This entry records mean nearest-neighbour distance, ionisation energy and minimum direct gap for 8 films that contain scandium. None of the values are measured: each comes from a PBEsol calculation in the unnamed code.

| crystal | crystal structure | film | mean nearest-neighbour distance (Å) | ionisation energy (eV) | minimum direct gap (eV) |
|---|---|---|---|---|---|
| ScTaO4(010) | P2/c | 17.0 Å | 1.9358 | 7.03 | 4.1 |
| ScAlIn2N4(010) | Cm | 6.8 Å | 1.9543 | 5.01 | 1.4 |
| Sc2GaN3(100) | Cmc2_1 | 5.4 Å | 2.0052 | 3.16 | 1.0 |
| Sc4InN5(110) | C2/m | 12.1 Å | 2.1117 | 3.96 | 0.9 |
| ScInSe2(11-20) | R3m | 9.6 Å | 2.6608 | 4.82 | 0.9 |
| Y2ScInN4(010) | C2/m | 6.7 Å | 2.1362 | 3.74 | 0.9 |
| Y2ScGaN4(11-20) | R3m | 8.2 Å | 2.1310 | 3.18 | 0.7 |
| Sc2AlInN4(11-20) | R-3m | 6.3 Å | 2.0300 | 4.20 | 0.7 |

On the whole, crystals with a larger minimum direct gap have a smaller mean nearest-neighbour distance. The tendency is not without exceptions. It does not hold for ScInSe2(11-20) against Sc2AlInN4(11-20): minimum direct gap 0.9 eV against 0.7 eV, but mean nearest-neighbour distance 2.6608 Å against 2.0300 Å, so the mean nearest-neighbour distance of ScInSe2(11-20) is larger.